## Volume per atom and density of crystals that contain neodymium

For 9 crystals that contain neodymium, volume per atom and density were computed using PBE in VASP, and the results are collected below. The mean atomic mass is not a calculated result. It follows directly from the formula.

```
crystal,structure,mean atomic mass (u),volume per atom (Å³),density (g/cm³)
NdHf,I4/mmm,161,30.3,8.855
NdMo,P4/mmm,120,22.9,8.712
NdMo,rock salt,120,25.6,7.781
NdHf,P6_3/mmc,161,38.8,6.915
NdTl2P3,P6mm,108,27.0,6.614
Nd3Si2I,R3m,103,33.4,5.107
NdAg3Sb2,P6/mmm,119,50.4,3.907
KNd2Sb3,R-3m,115,66.6,2.879
CsNdBr4,P4/mmm,99,59.5,2.778
```

Between NdMo (P4/mmm) (22.9 Å³) and KNd2Sb3 (66.6 Å³) lies the whole spread of volume per atom in this table. A larger volume per atom tends to come with a lower density in this set.

Not every pair fits. NdHf (I4/mmm) has 30.3 Å³ for the volume per atom and NdMo (rock salt) has 25.6 Å³, but the density of NdHf (I4/mmm) (8.855 g/cm³) is higher than that of NdMo (rock salt) (7.781 g/cm³). Why NdHf (I4/mmm) is denser than NdMo (rock salt) despite a larger volume per atom: heavier atoms. They weigh 161 u on average in NdHf (I4/mmm) and 120 u in NdMo (rock salt). With density equal to mean atomic mass over volume per atom, this is the reason.